## Crystals that contain tin: maximum atomic spin moments

Below are the maximum atomic spin moments of 11 crystals that contain tin. We calculated them with HSE06, using the unnamed plane-wave code. The calculations used structures already relaxed with a different method, PBEsol. The mean atomic mass is not a calculated result. It follows directly from the formula.

```
crystal,mean atomic mass (u),max. spin moment of an atom (μB)
BaMnSn2 (I4/mmm),107,4.1
MnCo2Sn (Heusler),73,3.8
MnCo2Sn3 (Imma),88,3.7
MnCoSn2 (Imm2),88,3.6
FeRu2Sn3 (Imma),102,3.1
FeSn (P6/mmm),87,2.8
FeSn (P2_13),87,2.7
MoSnO4 (I4_1md),46,1.3
Sr2RuSnO6 (I4/m),49,1.2
CdCu3SiSnO8 (R3m),41,0.8
CdCu2SnO4 (P-3m1),53,0.2
```

On the whole, a crystal with a larger maximum atomic spin moment also has a higher mean atomic mass. This is a tendency, not a law. MnCo2Sn is an exception. Its maximum atomic spin moment is larger than that of FeRu2Sn3 (3.8 μB against 3.1 μB). Yet its mean atomic mass is lower: 73 u against 102 u.

Take the averages. The 4 crystals that contain oxygen come to 0.9 μB in maximum atomic spin moment, and the rest to 3.4 μB. BaMnSn2 has the largest maximum atomic spin moment in the table, at 4.1 μB. CdCu2SnO4 has the smallest maximum atomic spin moment, at 0.2 μB.